For 6 crystals that contain nickel, the minimum optical phonon frequency and net spin moment per atom were calculated with LDA, using CP2K 2026.2, and the results are collected in the following table. Unlike the other columns, the mean atomic mass is obtained from the formula alone and was not calculated.

\begin{tabular}{lrrrr}
\hline
crystal & structure & min. optical phonon at Γ (cm⁻¹) & mean atomic mass (u) & net moment per atom (μB) \\
\hline
Al2CoNi & P4/mmm & 193.4 & 43 & 0.00 \\
FeNi & P4/mmm & 214.8 & 57 & 1.60 \\
MnNi3 & Cu3Au type & 224.1 & 58 & 1.17 \\
MnNiSb & half-Heusler & 190.6 & 78 & 1.33 \\
FeNiSb & half-Heusler & 174.1 & 79 & 1.16 \\
NiI2 & R-3m & 78.3 & 104 & 0.63 \\
\hline
\end{tabular}

The minimum optical phonon frequency ranges from 78.3 cm⁻¹ for NiI2 to 224.1 cm⁻¹ for MnNi3. Crystals with a higher mean atomic mass are generally found to have a lower minimum optical phonon frequency, although the trend is not followed in every case. Exceptions do occur. For MnNi3, a mean atomic mass of 58 u is found together with a minimum optical phonon frequency of 224.1 cm⁻¹, and for Al2CoNi, a mean atomic mass of 43 u together with a minimum optical phonon frequency of 193.4 cm⁻¹. Thus MnNi3 has the higher mean atomic mass, but its minimum optical phonon frequency is higher.